Minimum optical phonon frequency, mean nearest-neighbour distance, formation energy and maximum zone-centre phonon frequency without LO shift across a set of crystals that contain cobalt

We calculated the minimum optical phonon frequency, mean nearest-neighbour distance, formation energy and maximum zone-centre phonon frequency without LO shift of 12 crystals that contain cobalt with PET-OMat-S, using UPET. The results are shown in the table below.

| crystal | structure | min. optical phonon at Γ (cm⁻¹) | mean nearest-neighbour distance (Å) | formation energy (eV/atom) | max. phonon at Γ, no LO shift (cm⁻¹) |
|---|---|---|---|---|---|
| AlCo8Mo3 | R3m | -47 | 2.4536 | -0.022 | 401 |
| TiAl2CoCu2 | Amm2 | 86 | 2.4987 | -0.273 | 345 |
| La2In8Co | P4/mmm | 44 | 3.0796 | -0.373 | 167 |
| VCoSi2 | Pmmm | 134 | 2.5042 | -0.341 | 397 |
| Co2AuPdGe4 | Pm | 65 | 2.4309 | -0.144 | 263 |
| CoPt5Si2Ge | Amm2 | 35 | 2.3939 | -0.503 | 409 |
| CoCuPt | half-Heusler | 134 | 2.4432 | 0.445 | 255 |
| CoCuRhMo | I-4m2 | 145 | 2.6024 | 0.084 | 240 |
| Fe2CoPdB2 | Pma2 | -161 | 2.1713 | -0.146 | 489 |
| Co2RhRu | P4/mmm | 136 | 2.5761 | 0.143 | 212 |
| CoCuPdSn | P3m1 | 98 | 2.4662 | 0.163 | 269 |
| Al6CoCu2 | P-3m1 | 86 | 2.4452 | -0.235 | 316 |

There is a tendency in the table: where the maximum zone-centre phonon frequency without LO shift is higher, the mean nearest-neighbour distance is usually smaller. It is a tendency, not a strict law, so some crystals may not follow it. We can see an exception when we compare VCoSi2 with CoCuPt. VCoSi2 has the higher maximum zone-centre phonon frequency without LO shift (397 cm⁻¹ against 255 cm⁻¹), and yet its mean nearest-neighbour distance of 2.5042 Å is larger than the 2.4432 Å of CoCuPt. The crystal with the largest mean nearest-neighbour distance is La2In8Co (3.0796 Å), and the one with the smallest mean nearest-neighbour distance is Fe2CoPdB2 (2.1713 Å). In this table, a negative phonon frequency is how an imaginary frequency is written. An imaginary frequency tells us that the structure is not stable in this form. Calculations like these cannot show whether all of the crystals can be made, and some of them have so far existed only on paper.